Minimum direct gaps for a set of crystals of two elements

Here are 12 crystals of two elements with their minimum direct gaps. None of these numbers were measured. They come from LC-ωPBE calculations run in VASP 6.6.1. A separate method, r2SCAN, was used earlier to relax the crystal structures. Unlike the other values, the mean atomic mass is fixed by the formula alone.

<table>
<tr><th>crystal</th><th>structure</th><th>mean atomic mass (u)</th><th>minimum direct gap (eV)</th></tr>
<tr><td>SiC</td><td>zinc blende</td><td>20</td><td>11.1</td></tr>
<tr><td>SiC</td><td>P6_3mc</td><td>20</td><td>9.5</td></tr>
<tr><td>AuP2</td><td>P2_1/c</td><td>86</td><td>4.6</td></tr>
<tr><td>CdTe</td><td>zinc blende</td><td>120</td><td>6.0</td></tr>
<tr><td>TiO2</td><td>rutile</td><td>27</td><td>8.8</td></tr>
<tr><td>CdS</td><td>wurtzite</td><td>72</td><td>7.1</td></tr>
<tr><td>Cu3N</td><td>ReO3 type</td><td>51</td><td>5.9</td></tr>
<tr><td>SnS</td><td>Pnma</td><td>75</td><td>5.9</td></tr>
<tr><td>AgP2</td><td>P2_1/c</td><td>57</td><td>5.8</td></tr>
<tr><td>SnO2</td><td>rutile</td><td>50</td><td>8.4</td></tr>
<tr><td>SiC</td><td>R3m</td><td>20</td><td>10.9</td></tr>
<tr><td>SiTe2</td><td>I-42d</td><td>94</td><td>6.6</td></tr>
</table>

SiC (zinc blende) has the largest minimum direct gap in the table, at 11.1 eV. AuP2 has the smallest, at 4.6 eV. Sort the crystals by minimum direct gap, and the mean atomic mass mostly falls as you go.

Not every crystal fits. SiTe2 has a larger minimum direct gap than AgP2, 6.6 eV against 5.8 eV. Yet its mean atomic mass is higher, 94 u against 57 u. Likewise, compare CdTe with AuP2. The minimum direct gap is 6.0 eV for CdTe and 4.6 eV for AuP2. The mean atomic mass is 120 u for CdTe and 86 u for AuP2. Here the crystal with the larger minimum direct gap has the mean atomic mass that is higher. By minimum direct gap, CdTe and SnS are almost twins, at 6.0 eV and 5.9 eV. By mean atomic mass they are not. It is 120 u for CdTe and 75 u for SnS. On average, the minimum direct gap is 10.5 eV for the 3 crystals that contain carbon, and 6.6 eV for the others.